Computed values: mean nearest-neighbour distance and Fermi velocity of crystals of four elements

The table lists the mean nearest-neighbour distance and Fermi velocity of 9 crystals of four elements. All values were calculated with WC in SIESTA.

<table>
<tr><th>crystal</th><th>mean nearest-neighbour distance (Å)</th><th>mean Fermi velocity (×10⁵ m/s)</th></tr>
<tr><td>HfTiCN (P3m1)</td><td>2.1950</td><td>4.081</td></tr>
<tr><td>ZrVSiN (R3m)</td><td>2.2229</td><td>3.215</td></tr>
<tr><td>ZrWSiN (R3m)</td><td>2.2785</td><td>3.413</td></tr>
<tr><td>ZrTiSiN (R3m)</td><td>2.2817</td><td>4.680</td></tr>
<tr><td>InNiAuSn (P3m1)</td><td>2.6159</td><td>7.388</td></tr>
<tr><td>AlCuAgPd (F-43m)</td><td>2.6424</td><td>10.965</td></tr>
<tr><td>AuPdSnSb (P3m1)</td><td>2.7673</td><td>8.737</td></tr>
<tr><td>CuAgAuSn (F-43m)</td><td>2.8131</td><td>11.244</td></tr>
<tr><td>CuAgPdBi (F-43m)</td><td>2.8472</td><td>7.993</td></tr>
</table>

CuAgPdBi has the largest mean nearest-neighbour distance in the table, at 2.8472 Å. HfTiCN has the smallest, at 2.1950 Å. In most pairs of crystals, the one with the larger mean nearest-neighbour distance also has the higher Fermi velocity. Check CuAgPdBi and AlCuAgPd for yourself. CuAgPdBi has the larger mean nearest-neighbour distance (2.8472 Å, against 2.6424 Å for AlCuAgPd), yet its Fermi velocity (7.993 ×10⁵ m/s) is lower than that of AlCuAgPd (10.965 ×10⁵ m/s).